## Substitution energy and change in volume per atom for a set of silicon-doped crystals that contain antimony

Each row is one of 7 silicon-doped crystals that contain antimony. The columns give the substitution energy and change in volume per atom. These were calculated in CP2K with LDA.

```
crystal      crystal structure                      defect  substitution energy (eV)  change in volume (%)
Al4Sb2AsP                  R3m  Si-doped, cell of 32 atoms                       1.8                  0.42
BiSb5Te6Se3                 Cm  Si-doped, cell of 30 atoms                       0.8                 -1.59
AlBSb2                     R3m  Si-doped, cell of 28 atoms                      -0.5                  3.07
Al2SbAs                   C222  Si-doped, cell of 24 atoms                       1.7                 -0.44
Ga2InBi2Sb                P3m1  Si-doped, cell of 24 atoms                       1.1                  0.58
In3SbAsP                    Pm  Si-doped, cell of 24 atoms                       1.2                 -0.58
GeSb2Te2S2                 R3m  Si-doped, cell of 28 atoms                       0.0                 -1.64
```

The change in volume per atom and the substitution energy show no clear relation in this table. The largest value of the change in volume per atom is 3.07 %, for Si-doped AlBSb2. The smallest is -1.64 %, for Si-doped GeSb2Te2S2. Among the crystals, 3 contain aluminium. On average, their change in volume per atom is 1.02 %. The remaining crystals average -0.81 %.

Defect energies here are for neutral defects. Atoms come from or go to the pure elements.